**Exercise on films with (11-20) faces: work function and density of states near the Fermi level**

For this exercise we calculated the work function and density of states near the Fermi level of 10 films with (11-20) faces with LDA, using CP2K, and collected the results in the table. Before the calculations, all structures were relaxed with a different method, r2SCAN.

```
crystal	crystal structure	film	work function (eV)	DOS within 0.2 eV of the Fermi level (states/eV per atom)
Cd3SeS2(11-20)	P-3m1	5.8 Å	5.24	0.416
Si4C(11-20)	R3m	7.0 Å	4.98	0.168
MoN(11-20)	WC type	7.1 Å	4.85	0.682
Ti3Al2Mo(11-20)	P-3m1	8.9 Å	4.72	1.040
Si3C(11-20)	P3m1	10.1 Å	4.70	0.138
InNi3Bi(11-20)	P-6m2	6.4 Å	4.65	0.890
ZrB2(11-20)	P6/mmm	6.3 Å	4.27	0.407
ZrVC2(11-20)	R-3m	4.7 Å	4.21	0.535
ScBC(11-20)	P6_3/mmc	5.8 Å	3.71	0.443
Ca2N(11-20)	R-3m	3.6 Å	1.84	0.303
```

The work function ranges from 1.84 eV for Ca2N(11-20) to 5.24 eV for Cd3SeS2(11-20). Sorting the crystals by density of states near the Fermi level does not bring any order into the work function.